Crystals that contain palladium: calculated density and density of states near the Fermi level

This table gathers calculated values of the density and density of states near the Fermi level for 19 crystals that contain palladium. All of them come from PBEsol calculations run in Quantum ESPRESSO 7.5.

```
crystal	structure	density (g/cm³)	DOS within 0.2 eV of the Fermi level (states/eV per atom)
Sr2AlPd2	Fdd2	5.777	0.5
CoNi2Pd3Si3	I-4m2	7.617	0.7
CaPd2	cubic Laves	7.624	0.6
MnPdSi	P-62m	7.927	0.7
PdTeSe	P3m1	8.079	0.4
SrPd2	cubic Laves	8.483	0.5
PdPtTe2	Pmmm	8.670	0.2
Co2Pd2IrSi5	P4mm	8.951	0.6
ScInPd2	Heusler	9.114	0.5
In3NiPd	P3m1	9.173	0.3
Ag2PdPbO4	I-4m2	9.191	0.4
Co4Pd	I4/mmm	10.012	1.1
PdPtTe2	R3m	10.347	0.5
GaPd5As	P4/mmm	10.590	0.1
NiPd3	P6_3/mmc	11.426	1.9
HfInPd2	Heusler	12.245	0.6
Ni3Pd2PtRu2	Pmm2	12.730	1.6
ZnHg2Pd	Pmm2	13.665	0.3
AuPd	R-3m	15.995	0.6
```

Within this set of crystals, the density of states near the Fermi level does not depend on the density in any evident manner. Of the crystals in the table, AuPd has the highest density, at 15.995 g/cm³, and Sr2AlPd2 the lowest density, at 5.777 g/cm³.